Crystals that contain scandium: band gap and effective electron mass

Using VASP 6.6.1 with AM05, we calculated the band gap and effective electron mass of 8 crystals that contain scandium. The results are tabulated here. Geometry relaxation had been carried out with PBEsol before these calculations. Unlike the other columns, the mean atomic mass comes from the formula alone.

```
crystal,structure,band gap (eV),electron mass (mₑ),mean atomic mass (u)
Y2ScGaN4,R-3m,0.495,0.301,43.56
YSc2InN4,P2/m,0.689,0.264,43.71
YScGaInN4,R3m,0.930,0.342,46.80
ScZnGaO4,R3m,1.817,0.264,34.87
Sc2Al2GaN5,Imm2,2.522,0.945,28.36
ScZnAlO4,R3m,2.581,0.319,28.76
ScAl2N3,P3m1,2.963,0.836,23.49
LuScSi2O7,C2,4.791,2.148,35.28
```

A larger band gap mostly goes with a larger effective electron mass, though not in every case. Compared with Y2ScGaN4, ScZnGaO4 has a larger band gap (1.817 eV versus 0.495 eV) and yet a smaller effective electron mass (0.264 mₑ versus 0.301 mₑ). On average, effective electron mass is 0.302 mₑ for the 3 crystals that contain yttrium and 0.902 mₑ for the rest.